### Comparing defect formation energy and gap between filled and empty levels in point defects in crystals that contain sulfur

Using GPAW with r2SCAN+D3(BJ), the defect formation energy and gap between filled and empty levels were calculated for 9 point defects in crystals that contain sulfur. The table below shows what came out.

```
crystal,crystal structure,defect,defect formation energy (eV),gap between filled and empty levels (eV)
BiSI,Pnma,"I-on-Bi antisite, cell of 24 atoms",2.945,1.3
In4Se3S,P3m1,"S vacancy, cell of 31 atoms",2.984,0.6
Ga8Te2Se3S3,P1,"Te vacancy (site 2 of 2), cell of 31 atoms",1.916,0.5
Mo4Se5S3,Cm,"Se vacancy (site 2 of 5), cell of 23 atoms",2.970,0.3
PtSnSe2S2,P3m1,"Se-on-Pt antisite, cell of 24 atoms",2.112,0.3
WMo3Se2S6,Cm,"Mo vacancy (site 1 of 3), cell of 23 atoms",6.036,0.1
GaIn3Se3S,P3m1,"In vacancy (next to 1 In and 3 Se), cell of 31 atoms",3.258,0.0
WMoTeS3,P3m1,"Te-on-Mo antisite, cell of 24 atoms",5.060,0.0
Mo4Se7S,P3m1,"Se-on-Mo antisite (site 4 of 4), cell of 36 atoms",5.457,0.0
```

The defect formation energy spans a range from 1.916 eV for the Te vacancy in Ga8Te2Se3S3 up to 6.036 eV for the Mo vacancy in WMo3Se2S6. These are the lowest and highest values in the table. Comparing any two crystals in the table, the one with the larger gap between filled and empty levels will usually have the lower defect formation energy. This is a general pattern rather than a rule without exceptions. We can see an exception when we compare the S vacancy in In4Se3S with the Se-on-Pt antisite in PtSnSe2S2. The S vacancy in In4Se3S has the larger gap between filled and empty levels (0.6 eV against 0.3 eV), and yet its defect formation energy of 2.984 eV is higher than the 2.112 eV of the Se-on-Pt antisite in PtSnSe2S2. The 4 crystals that contain molybdenum have a mean defect formation energy of 4.881 eV, while the rest have a mean of 2.643 eV.

All defects in this section are neutral. Their energies refer to atoms being exchanged with the pure elements.